**Crystals that contain gallium and their calculated minimum optical phonon frequency, density, mean nearest-neighbour distance and maximum zone-centre phonon frequency without LO shift**

The table below lists the minimum optical phonon frequency, density, mean nearest-neighbour distance and maximum zone-centre phonon frequency without LO shift of 10 crystals that contain gallium, as calculated with PET-OMat-S in UPET 0.3.1.

| crystal | structure | min. optical phonon at Γ (cm⁻¹) | density (g/cm³) | mean nearest-neighbour distance (Å) | max. phonon at Γ, no LO shift (cm⁻¹) |
|---|---|---|---|---|---|
| Ga8AuSb | C222 | 26 | 7.006 | 2.685 | 173.16 |
| Al2Ga | CdI2 type | 60 | 4.004 | 2.859 | 270.05 |
| AlGaNiPd | P4mm | 96 | 8.053 | 2.551 | 299.71 |
| AlGaInAs3 | P3m1 | 44 | 4.717 | 2.529 | 345.00 |
| AlGa2As3 | P3m1 | 55 | 4.565 | 2.486 | 352.25 |
| Ga3AlAs4 | P-4m2 | 65 | 4.684 | 2.488 | 365.93 |
| GaIn2As2N | Imm2 | 46 | 5.729 | 2.287 | 471.32 |
| ScGa2N3 | P3m1 | 103 | 4.916 | 1.992 | 662.93 |
| Li12Ga4SO11 | Amm2 | -70 | 3.035 | 1.927 | 675.03 |
| CaGa2C2 | P2/m | 103 | 4.533 | 2.118 | 771.81 |

Of the crystals in the table, Al2Ga has the largest mean nearest-neighbour distance, at 2.859 Å, and Li12Ga4SO11 the smallest, at 1.927 Å. A general tendency may be observed here: the higher the maximum zone-centre phonon frequency without LO shift, the smaller, as a rule, the mean nearest-neighbour distance. Consider, as a counterexample, Al2Ga and Ga8AuSb. The maximum zone-centre phonon frequency without LO shift is 270.05 cm⁻¹ for Al2Ga and 173.16 cm⁻¹ for Ga8AuSb, whereas the mean nearest-neighbour distance is 2.859 Å and 2.685 Å, so the mean nearest-neighbour distance of Al2Ga is larger despite its higher maximum zone-centre phonon frequency without LO shift. The negative entries in the table are to be read as imaginary frequencies. A structure that shows such a frequency is not stable in the form considered.